# Volume per atom and density across a set of crystals that contain zirconium

The 11 crystals that contain zirconium in the following table are characterised by their volume per atom and density, each value being the result of a calculation with PBE in VASP.

```
crystal  structure  volume per atom (Å³)  density (g/cm³)
ZrPdSe4     I4/mmm                  25.6             5.55
ZrPb2H6      Fm-3m                  12.8             7.35
Zr3Si        Fm-3m                  20.0             6.27
Zr2C        I4/mcm                  15.2             7.06
KZrN        P4/mmm                  24.8             3.22
ZrGaH3      P6/mmm                  15.1             3.60
Zr2BN3      P6/mmm                  13.6             4.79
Zr3H2        P-3m1                  14.4             6.36
ZrH5          Fmmm                   6.6             4.04
Zr5N         P-6m2                  19.8             6.57
ZrC             Cc                  16.5             5.21
```

The volumes per atom range from 6.6 Å³ for ZrH5 up to 25.6 Å³ for ZrPdSe4. No clear connection between the density and the volume per atom can be made out in this table. The density of a crystal is the mean atomic mass divided by the volume per atom. With the mass in u and the volume in Å³, multiplying this ratio by 1.6605 gives the density in g/cm³. Among the 4 crystals that contain hydrogen, the volume per atom is 12.2 Å³ on average, while the remaining crystals give a mean of 19.4 Å³. PBE usually gives volumes slightly larger than measured ones, and therefore densities that are slightly too low.